The table lists the calculated change in volume per atom and distance to the site's neighbours of 13 point defects in crystals that contain gallium, obtained with r2SCAN in VASP 6.6.1.

| crystal | crystal structure | defect | change in volume (%) | mean distance to neighbours (Å) |
|---|---|---|---|---|
| GaAs | zinc blende | 12.5% Si | -0.49 | 2.39 |
| AlGaIn2As4 | P-42m | Si-doped, cell of 32 atoms | -1.11 | 2.41 |
| Ti3Ga | P6_3/mmc | Al-doped, cell of 24 atoms | 0.40 | 2.83 |
| Al3Ga2Sb5 | R3m | Sn-doped, cell of 30 atoms | 0.00 | 2.64 |
| GaIn2As3 | I-4m2 | 10% Cd | -0.20 | 2.62 |
| Ga3AsN2 | P3m1 | S-doped, cell of 24 atoms | 6.34 | 2.40 |
| Ba2MgGa7 | P-4m2 | 25% La | -2.54 | 3.48 |
| GaSb | zinc blende | Te-doped, cell of 32 atoms | 1.47 | 2.76 |
| Al2GaInP4 | R3m | Se-doped, cell of 32 atoms | 0.86 | 2.54 |
| Ga4Sb3P | P-43m | 16.7% Se | -0.84 | 2.61 |
| GaAlSb2 | Pm | In-doped, cell of 24 atoms | 1.71 | 2.79 |
| Nb3Ga2 | P4/mbm | Hf-doped, cell of 30 atoms | 0.63 | 2.74 |
| AlGaPN | R3m | 25% Mg | -0.35 | 1.96 |

For these crystals, change in volume per atom and distance to the site's neighbours are not clearly related.